### Calculated minimum direct gap, ionisation energy and electron affinity of films that contain zinc

Values of minimum direct gap, ionisation energy and electron affinity were computed with HSE06@PBE in GPAW 26.7.0 for 10 films that contain zinc. They are listed below. Structural relaxation had been carried out beforehand with PBEsol.

\begin{tabular}{lrrrrr}
\hline
crystal & crystal structure & film & minimum direct gap (eV) & ionisation energy (eV) & electron affinity (eV) \\
\hline
ZnBeO2(110) & I-42d & 4.5 Å & 4.67 & 7.7 & 3.171 \\
MgZnCd2S4(11-20) & P3m1 & 6.0 Å & 3.40 & 6.8 & 3.394 \\
ZnCd3Se4(010) & Cm & 8.4 Å & 2.49 & 6.4 & 3.915 \\
Zn2TeS(11-20) & R3m & 4.0 Å & 3.60 & 6.4 & 2.757 \\
ZnCdSe2(11-20) & R3m & 6.2 Å & 2.54 & 6.2 & 3.704 \\
MgZn2Te3(11-20) & P3m1 & 4.4 Å & 3.33 & 6.0 & 2.721 \\
MgZnHgTe3(11-20) & P3m1 & 6.7 Å & 2.25 & 5.7 & 3.444 \\
ZnTe(10-10) & – & 7 Å, Te at the surface & 2.61 & 5.7 & 3.040 \\
ZnCd2Te3(010) & Imm2 & 6.7 Å & 2.28 & 5.5 & 3.248 \\
ZnP2(001) & P4\_32\_12 & 18.4 Å & 2.47 & 5.5 & 3.336 \\
\hline
\end{tabular}

Separating the 5 crystals that contain tellurium from the others gives mean ionisation energies of 5.9 eV and 6.5 eV, respectively. For most crystals in the table, a larger minimum direct gap corresponds to a higher ionisation energy. MgZn2Te3(11-20) has a larger minimum direct gap than ZnCd3Se4(010) (3.33 eV against 2.49 eV), but its ionisation energy is lower (6.0 eV against 6.4 eV).